This table holds 7 films with (10-10) faces. Each row gives the work function and surface energy, calculated with PBE in Quantum ESPRESSO.

| crystal | crystal structure | film | work function (eV) | surface energy (J/m²) |
|---|---|---|---|---|
| Al6Cu2Ru(10-10) | P-3m1 | 3.5 Å | 4.1 | 1.436 |
| TaSiC2(10-10) | P6_3mc | 5.6 Å | 4.2 | 1.653 |
| NiAgSn2(10-10) | P-3m1 | 3.6 Å | 4.3 | 0.733 |
| AlCu(10-10) | R-3m | 6.4 Å | 4.3 | 0.965 |
| TaCu(10-10) | R-3m | 6.5 Å | 4.4 | 1.897 |
| NiPt(10-10) | R-3m | 3.9 Å | 5.2 | 1.895 |
| InAgO2(10-10) | R-3m | 5.8 Å | 5.6 | 1.025 |

- The work function of InAgO2(10-10) is 5.6 eV. This is the largest value here. The smallest value belongs to Al6Cu2Ru(10-10), at 4.1 eV.
- We find no clear link between the surface energy and the work function in these crystals.
- The 3 crystals that contain copper have a mean work function of 4.3 eV. The others have a mean of 4.8 eV.